The table lists band gap, electron affinity and ionisation energy for 13 sheets that contain sulfur, all calculated at the optB88-vdW level with CP2K.

\begin{tabular}{lrrrr}
\hline
crystal & form & band gap (eV) & electron affinity (eV) & ionisation energy (eV) \\
\hline
GeSnS4 & single layer & 0.9 & 5.8 & 6.740 \\
ZrHfS4 & 3 layers & 1.1 & 5.7 & 6.788 \\
ZrHf4TiS12 & single layer & 0.9 & 5.8 & 6.689 \\
ZrSnSe2S2 & single layer & 0.0 & 6.0 & 6.114 \\
WS2 & 4 layers & 1.2 & 4.2 & 5.363 \\
Pb2SeS & single layer & 1.6 & 3.1 & 4.617 \\
PtS2 & single layer & 1.8 & 4.7 & 6.513 \\
ZrSnS4 & single layer & 0.2 & 6.6 & 6.796 \\
MoS2 & 3 layers & 1.1 & 4.5 & 5.613 \\
Pb8Se5S3 & single layer & 1.5 & 3.1 & 4.607 \\
ZrS2 & turned 180°, S over a deeper S & 1.1 & 5.7 & 6.813 \\
InS & parallel, S over S & 1.2 & 5.2 & 6.484 \\
HfS2 & 2 layers & 1.3 & 5.4 & 6.720 \\
\hline
\end{tabular}

Crystals with a larger electron affinity mostly have a higher ionisation energy as well, though not in every case. Compare ZrSnSe2S2 with HfS2. The electron affinity of ZrSnSe2S2 is 6.0 eV, that of HfS2 5.4 eV, and yet the ionisation energy of ZrSnSe2S2 (6.114 eV) is lower than that of HfS2 (6.720 eV). Of all entries, ZrS2 has the highest ionisation energy (6.813 eV) and Pb8Se5S3 the lowest (4.607 eV). Mean ionisation energy: 5.113 eV for the 3 crystals that contain selenium, 6.452 eV for all others.